# Results for crystals of two elements: formation energy and volume per atom

Calculations with PET-MAD-S 1.6 in UPET yield the formation energy and volume per atom for 8 crystals of two elements. These values make up the table. Unlike the other columns, the mean atomic mass requires no calculation beyond the formula.

| crystal | structure | mean atomic mass (u) | formation energy (eV/atom) | volume per atom (Å³) |
|---|---|---|---|---|
| AlIr7 | Fm-3m | 171.6 | −0.204 | 14.10 |
| Li3Ag | Cu3Au type | 32.2 | −0.103 | 16.93 |
| SnF2 | P4_12_12 | 52.2 | −2.408 | 18.02 |
| HfTa3 | Cmmm | 180.3 | 0.078 | 18.99 |
| Mg3Al | P6_3/mmc | 25.0 | −0.006 | 20.47 |
| SiGe4 | C2/m | 63.7 | 0.002 | 22.30 |
| CaGe2 | P6_3mc | 61.8 | −0.556 | 23.52 |
| Ca2P | R-3m | 37.0 | −1.033 | 34.85 |

Within this set, knowing the volume per atom of a crystal says little about its mean atomic mass. Of all crystals in the table, Ca2P has the largest volume per atom, at 34.85 Å³. The smallest volume per atom belongs to AlIr7, at 14.10 Å³.